Crystals of space group I4mm: calculated formation energy, volume per atom and density

This table gives formation energy, volume per atom and density for 10 crystals of space group I4mm. The values are not measured. They were calculated with r2SCAN, using GPAW. The mean atomic mass follows from the chemical formula alone, so it is not a calculated result.

```
crystal    formation energy (eV/atom)  volume per atom (Å³)  density (g/cm³)  mean atomic mass (u)
LaIrGe3                        -0.786                19.943            9.143                 109.8
Pd4SiGe3                       -0.369                15.374            9.068                  84.0
SrPtSn3                        -0.646                26.249            8.083                 127.8
ZrTiPb2O6                      -2.615                13.598            7.931                  64.9
LaRhGe3                        -0.810                19.846            7.693                  91.9
SrAg2BiP                       -0.379                24.336            7.415                 108.7
LaRhSi3                        -0.857                18.105            5.981                  65.2
Ca4BiAs                        -1.003                30.349            4.051                  74.0
ZrTiAl6                        -0.485                16.399            3.809                  37.6
Ca4SbAs                        -1.074                29.584            3.340                  59.5
```

The density is highest for LaIrGe3, at 9.143 g/cm³, and lowest for Ca4SbAs, at 3.340 g/cm³. The table shows a tendency for the mean atomic mass to increase with the density. Some crystals do not fit this tendency. Compare Pd4SiGe3 and SrAg2BiP. Pd4SiGe3 has the higher density, 9.068 g/cm³ against 7.415 g/cm³. Its mean atomic mass, however, is lower: 84.0 u against 108.7 u. SrAg2BiP is less dense than Pd4SiGe3 even though its atoms are heavier. The reason is that its atoms take up more room: the volume per atom is 24.336 Å³ for SrAg2BiP and 15.374 Å³ for Pd4SiGe3. Density is the mean atomic mass divided by the volume per atom, so the larger volume outweighs the heavier atoms. The tendency also fails for ZrTiPb2O6 and Ca4BiAs. ZrTiPb2O6 has the higher density of the two (7.931 g/cm³ and 4.051 g/cm³), yet the mean atomic mass of ZrTiPb2O6, 64.9 u, is lower than the 74.0 u of Ca4BiAs. At first it may seem odd that Ca4BiAs has the heavier atoms but the lower density. Density, however, is the mean atomic mass divided by the volume per atom. The volume per atom of Ca4BiAs is 30.349 Å³, against 13.598 Å³ for ZrTiPb2O6, and this difference in volume is large enough to decide the comparison. The mean density is 8.635 g/cm³ for the 3 crystals that contain germanium and 5.801 g/cm³ for the crystals that do not. Compare SrPtSn3 and ZrTiPb2O6. Their densities are close, 8.083 g/cm³ against 7.931 g/cm³. Their mean atomic masses are not: 127.8 u against 64.9 u.